## Computed volume per atom and density of crystals that contain calcium

The table lists the volume per atom and density of 14 crystals that contain calcium, which we calculate with PET-MAD-S 1.6 in UPET. The column for mean atomic mass follows directly from each formula and involves no calculation of the crystal.

```
crystal,structure,volume per atom (Å³),density (g/cm³),mean atomic mass (u)
Ca2Sn3Pb3,P-4m2,28.3,7.75,132
SrCaHgSn,I-4m2,29.9,6.20,112
CaZn4Cu,Cmmm,16.5,6.14,61
CaIn2,P6_3/mmc,27.1,5.52,90
CaSnO2,R3m,16.8,4.70,48
CaCu2Si2,I4/mmm,16.0,4.63,45
Ca3SiGe5,R3,22.7,4.16,57
Ca2TeSe,P4/nmm,29.4,4.04,72
Ca3CdF8,Pm-3m,13.4,3.98,32
Sr2CaF6,Immm,15.3,3.97,37
Cs2Ca2SbAs,P4mm,40.1,3.74,90
BaCaSi4,C222_1,23.3,3.44,48
Ca2Si3C,R32,17.7,2.76,29
CaC2,C2/m,16.5,2.16,21
```

Crystals with a higher mean atomic mass mostly have a larger volume per atom as well. One exception involves CaCu2Si2 and Ca2Si3C. The mean atomic mass of CaCu2Si2 is higher (45 u against 29 u), but its volume per atom is smaller (16.0 Å³ against 17.7 Å³). The table places Cs2Ca2SbAs at the top in volume per atom, with 40.1 Å³, and Ca3CdF8 at the bottom, with 13.4 Å³.